**The linear thermal expansion coefficient at 300 K and Debye temperature of crystals of space group P-43m that contain tellurium**

For 9 crystals of space group P-43m that contain tellurium, the linear thermal expansion coefficient at 300 K and Debye temperature were calculated with PBEsol using Quantum ESPRESSO, and the results are collected in the table below.

| crystal | linear thermal expansion at 300 K (×10⁻⁶/K) | elastic Debye temperature (K) |
|---|---|---|
| BeCd3Te4 | 6.54 | 186.95 |
| Be3CdTe4 | 7.69 | 260.22 |
| Mg3ZnTe4 | 4.88 | 189.59 |
| Zn3CdTe4 | 7.57 | 204.09 |
| MgZn3Te4 | 6.92 | 209.45 |
| Cd4TeSe3 | 4.28 | 174.67 |
| Zn3HgTe4 | 7.54 | 193.86 |
| Be4TeS3 | 6.80 | 540.01 |
| ZnCd3Te4 | 5.85 | 173.13 |

Among these crystals, the linear thermal expansion coefficient at 300 K is largest for Be3CdTe4 (7.69 ×10⁻⁶/K) and smallest for Cd4TeSe3 (4.28 ×10⁻⁶/K). As a general tendency, rather than a rule, the crystals with a higher Debye temperature are also those with a larger linear thermal expansion coefficient at 300 K. The tendency does not hold for Be4TeS3 and Zn3CdTe4. The Debye temperature is 540.01 K for Be4TeS3 and 204.09 K for Zn3CdTe4, but the linear thermal expansion coefficient at 300 K of Be4TeS3, 6.80 ×10⁻⁶/K, is smaller than the 7.57 ×10⁻⁶/K of Zn3CdTe4. With values of 186.95 K and 189.59 K, BeCd3Te4 and Mg3ZnTe4 are nearly alike in Debye temperature, whereas their linear thermal expansion coefficient at 300 K of 6.54 ×10⁻⁶/K and 4.88 ×10⁻⁶/K sets them clearly apart.